# Crystals of space group Pmm2 that contain oxygen: lattice parameter a, effective electron mass and minimum direct gap

We calculated the lattice parameter a, effective electron mass and minimum direct gap of 9 crystals of space group Pmm2 that contain oxygen with LDA, using SIESTA. The results are collected in the table.

| crystal | a (Å) | electron mass (mₑ) | minimum direct gap (eV) |
|---|---|---|---|
| MgSn3O4 | 3.757 | 0.393 | 1.8 |
| TaSn2SbO6 | 3.860 | 0.535 | 0.8 |
| TaPb2BiO6 | 3.901 | 0.486 | 1.4 |
| ScTaSn2O6 | 3.934 | 0.317 | 2.0 |
| Sr2TaBiO6 | 3.944 | 2.215 | 2.1 |
| BaCaHf2O6 | 4.073 | 0.587 | 3.8 |
| BaHf2SnO6 | 4.100 | 0.894 | 3.2 |
| BaHf2PbO6 | 4.104 | 0.907 | 3.7 |
| BaSrZr2O6 | 4.121 | 0.542 | 3.4 |

- Crystals with a larger lattice parameter a mostly had a larger minimum direct gap as well, though not in every case.
- Comparing BaSrZr2O6 with BaCaHf2O6 gave an exception. BaSrZr2O6 had a larger lattice parameter a, 4.121 Å against 4.073 Å, and still a minimum direct gap that was smaller, 3.4 eV against 3.8 eV.
- The mean lattice parameter a was 4.099 Å among the 4 crystals that contain barium and 3.879 Å among the rest.